The table below lists the surface energy, work function and density of states near the Fermi level of 19 films that contain silicon, all calculated with PBE in CP2K.

| crystal | crystal structure | film | surface energy (J/m²) | work function (eV) | DOS within 0.2 eV of the Fermi level (states/eV per atom) |
|---|---|---|---|---|---|
| W3Si5Ge(010) | Imm2 | 19.5 Å | 2.78 | 5.0 | 0.4 |
| WMoSi4(100) | P4/nmm | 4.8 Å | 2.64 | 4.9 | 0.9 |
| PtSi(010) | Pnma | 7.3 Å | 1.47 | 4.9 | 0.4 |
| Re2SiGe(100) | P2_1 | 4.9 Å | 1.57 | 4.9 | 0.7 |
| Si4GeC(11-20) | P3m1 | 5.5 Å | 1.05 | 4.8 | 0.3 |
| TiPtSiGe(010) | Pmc2_1 | 13.1 Å | 1.38 | 4.8 | 0.7 |
| HfCo2Si2(100) | I4/mmm | 3.7 Å | 2.42 | 4.7 | 0.8 |
| VW2Si4Ge2(010) | Fmmm | 4.0 Å | 1.91 | 4.6 | 1.2 |
| W3SiGe5(010) | Fmm2 | 7.1 Å | 1.57 | 4.5 | 0.6 |
| Ta2WMoSi8(010) | Cmm2 | 12.0 Å | 2.14 | 4.4 | 0.5 |
| CoNiSiGe(010) | Pmc2_1 | 11.8 Å | 1.91 | 4.4 | 0.4 |
| VSiGe(110) | F222 | 4.1 Å | 1.51 | 4.4 | 0.6 |
| NiPdSi2(010) | Pmc2_1 | 17.8 Å | 1.74 | 4.2 | 0.4 |
| TiNbSi4(110) | F222 | 6.2 Å | 2.38 | 4.2 | 0.6 |
| ZrTiSi3Ge(100) | C2 | 10.9 Å | 1.53 | 4.2 | 0.5 |
| LuSi2(11-20) | P6/mmm | 6.1 Å | 0.64 | 4.1 | 0.4 |
| ZrTiSi2(010) | P2_1/m | 5.6 Å | 1.81 | 4.0 | 0.5 |
| HfSi2(100) | Fddd | 3.8 Å | 1.84 | 3.8 | 0.5 |
| ZrWSi2(010) | Pmc2_1 | 20.0 Å | 1.96 | 3.5 | 0.7 |

The largest work function in the table was found for W3Si5Ge(010) (5.0 eV), the smallest work function for ZrWSi2(010) (3.5 eV). The values did not reveal any clear link between the density of states near the Fermi level and the work function. A mean work function of 3.9 eV was found for the 3 crystals that contain zirconium, and one of 4.5 eV for all others.